Calculated Poisson's ratio, maximum zone-centre phonon frequency without LO shift, density and bulk modulus for crystals that contain barium

For 9 crystals that contain barium, we calculated the Poisson's ratio, maximum zone-centre phonon frequency without LO shift, density and bulk modulus with MACE-MPA-0 in MACE 0.3.16, and the results are gathered in the table below.

| crystal | Poisson's ratio | max. phonon at Γ, no LO shift (cm⁻¹) | density (g/cm³) | bulk modulus (GPa) |
|---|---|---|---|---|
| BaSrTiNbO6 (Pmmm) | 0.2723 | 585 | 5.737 | 162 |
| Ba2TaAsO6 (Fm-3m) | 0.3112 | 719 | 7.075 | 140 |
| BaZr2SnO6 (Pmm2) | 0.3010 | 669 | 5.776 | 132 |
| Ba2CaTi3O9 (Cmm2) | 0.2557 | 765 | 5.082 | 80 |
| BaSnTeO2 (P4/mmm) | 0.3321 | 218 | 5.826 | 60 |
| BaHfSe2 (R3m) | 0.4622 | 184 | 5.657 | 48 |
| BaPO3 (P2_1/c) | 0.3140 | 1023 | 3.935 | 37 |
| BaPbSO6 (F-43m) | 0.3059 | 645 | 5.201 | 32 |
| Ba10Al10InPb (Pmm2) | 0.2522 | 266 | 4.514 | 29 |

There is a general tendency for the density to be higher in crystals whose bulk modulus is higher. Not every pair follows this. Although BaSrTiNbO6 has a higher bulk modulus than BaSnTeO2 (162 GPa against 60 GPa), its density is lower (5.737 g/cm³ against 5.826 g/cm³). Likewise, Ba2CaTi3O9 and BaHfSe2 do not follow the tendency. With 80 GPa, the bulk modulus of Ba2CaTi3O9 is higher than the 48 GPa of BaHfSe2, but its density of 5.082 g/cm³ is lower than the 5.657 g/cm³ found for BaHfSe2.